Crystals of space group Fd-3m compared by maximum atomic spin moments

Using VASP 6.6.1, the maximum atomic spin moments of 16 crystals of space group Fd-3m were calculated with r2SCAN. The results are set out in the table below. The geometries were not relaxed with the method used here but beforehand with PBE+U. Note the difference in kind: the mean atomic mass comes from the formula, not from the calculations.

| crystal | max. spin moment of an atom (μB) | mean atomic mass (u) |
|---|---|---|
| Co2Ru2O7 | 2.77 | 39.3 |
| Mg2Co2OF6 | 2.74 | 27.0 |
| Mn2Ag2OF6 | 4.26 | 41.4 |
| Mg2Fe2OF6 | 3.71 | 26.4 |
| Cr2Rh2O7 | 2.62 | 38.3 |
| Mn2Tl2O7 | 2.97 | 57.3 |
| Lu2Mn2O7 | 2.96 | 52.0 |
| CsMn2F6 | 4.24 | 39.6 |
| Ni2Ag2OF6 | 1.78 | 42.1 |
| V2Pt2O7 | 1.91 | 54.9 |
| Zn2Ni2OF6 | 1.74 | 34.4 |
| Mn2Co2OF6 | 4.64 | 32.5 |
| V2Ir2O7 | 1.87 | 54.4 |
| KCrF4 | 2.93 | 27.8 |
| Co2Os2O7 | 2.66 | 55.5 |
| Mn2Ir2O7 | 4.37 | 55.1 |

No crystal in the table exceeds Mn2Co2OF6 in maximum atomic spin moment, which reaches 4.64 μB there, and none falls below Zn2Ni2OF6, at 1.74 μB. There is no obvious connection here between mean atomic mass and maximum atomic spin moment. Compare Co2Os2O7 and Mn2Ir2O7. Their mean atomic mass is almost equal, at 55.5 u and 55.1 u, whereas the maximum atomic spin moment is 2.66 μB for the one and 4.37 μB for the other. These calculations cannot tell us whether every crystal listed can be made in practice, and several exist only on paper.